**Films with (10-10) faces and their calculated electron affinity, ionisation energy and mean nearest-neighbour distance**

For 6 films with (10-10) faces, the electron affinity, ionisation energy and mean nearest-neighbour distance were calculated with PW91, using SIESTA 5.4.2, and the results are collected in the table.

```
crystal         crystal structure                     film  electron affinity (eV)  ionisation energy (eV)  mean nearest-neighbour distance (Å)
ZnO(10-10)               wurtzite                   11.4 Å                   4.843                     6.0                                1.950
ZnS(10-10)                      –   10 Å, S at the surface                   3.584                     6.1                                2.302
Zn3TeS2(10-10)                  –  10 Å, Te at the surface                   3.349                     4.2                                2.382
KAgBr2(10-10)               P-3m1                    3.7 Å                   2.847                     5.5                                2.938
Rb2SnF6(10-10)              P-3m1                   10.7 Å                   2.422                     7.3                                2.225
BaNaP(10-10)                P-62m                    6.8 Å                   1.254                     1.9                                3.024
```

The largest electron affinity in this set belongs to ZnO(10-10) (4.843 eV) and the smallest to BaNaP(10-10) (1.254 eV). As a rule, where the electron affinity is larger, the mean nearest-neighbour distance is smaller. Zn3TeS2(10-10) and Rb2SnF6(10-10) go against this tendency: Zn3TeS2(10-10) has the larger electron affinity (3.349 eV against 2.422 eV), yet its mean nearest-neighbour distance is larger, 2.382 Å against 2.225 Å.